The table below holds the densities of states near the Fermi level of 10 crystals of space group Pmmm, obtained from PBE calculations performed in FLEUR. Prior relaxation of the structures used PBEsol. The column of mean atomic mass is derived from the formula alone.

\begin{tabular}{lrr}
\hline
crystal & mean atomic mass (u) & DOS within 0.2 eV of the Fermi level (states/eV per atom) \\
\hline
Al3CuPtRu & 73.44 & 0.36 \\
ZrHfTi2N4 & 52.68 & 0.40 \\
Al4CoNi2Ir & 59.56 & 0.45 \\
Al4CoNi2Cu & 43.47 & 0.46 \\
TaNbV2Si4 & 61.01 & 0.59 \\
FeCoNiPd & 69.97 & 0.67 \\
Fe3Ni3Pt2 & 91.72 & 0.68 \\
MnFePd5Pt & 104.75 & 0.72 \\
Ca3Y3Sn2 & 78.05 & 1.01 \\
NbCoRuMo & 87.21 & 1.07 \\
\hline
\end{tabular}

A higher mean atomic mass mostly goes with a higher density of states near the Fermi level. The trend does not hold for Al3CuPtRu and Al4CoNi2Cu. Although the mean atomic mass of Al3CuPtRu is higher (73.44 u versus 43.47 u), its density of states near the Fermi level, 0.36 states/eV per atom, is lower than that of Al4CoNi2Cu, 0.46 states/eV per atom. Fe3Ni3Pt2 and Ca3Y3Sn2 break the trend as well: the mean atomic mass of Fe3Ni3Pt2 is higher (91.72 u against 78.05 u), while its density of states near the Fermi level is lower (0.68 states/eV per atom against 1.01 states/eV per atom). The density of states near the Fermi level spans from 0.36 states/eV per atom for Al3CuPtRu to 1.07 states/eV per atom for NbCoRuMo. A mean density of states near the Fermi level of 0.42 states/eV per atom is found for the 3 crystals that contain aluminium, against 0.73 states/eV per atom for all others.